**Crystals that contain tellurium: calculated minimum optical phonon frequency, elastic constant C12, volume per atom and Young's modulus**

We compute the minimum optical phonon frequency, elastic constant C12, volume per atom and Young's modulus of 8 crystals that contain tellurium with PBEsol, using GPAW, and collect the results in the table below.

```
crystal	structure	min. optical phonon at Γ (cm⁻¹)	C12 (GPa)	volume per atom (Å³)	Young's modulus (GPa)
SnPbTeS	R3m	35	29.0	28.00	75.41
Cd2HgTe2Se	I-4m2	25	28.1	32.05	39.23
WTeO6	P4mm	-111	221.3	13.54	302.67
HgTe	P3_221	22	17.1	29.84	39.79
ZnHg2Te3	I-4m2	23	25.6	32.11	43.76
Hg6TeS5	P31m	23	48.4	26.93	40.33
In3AgP2Te2	P-4m2	27	32.4	28.83	54.05
MnCdTeSe	R3m	35	40.2	28.84	37.91
```

A larger volume per atom mostly goes with a lower elastic constant C12 in this set. Compared with SnPbTeS, MnCdTeSe has a larger volume per atom (28.84 Å³ against 28.00 Å³), yet a higher elastic constant C12 (40.2 GPa against 29.0 GPa), contrary to the trend. WTeO6 has the highest elastic constant C12 in the table (221.3 GPa), and HgTe has the lowest elastic constant C12 (17.1 GPa). The table reports imaginary frequencies with a minus sign. A structure with such a frequency is not stable in the form we consider.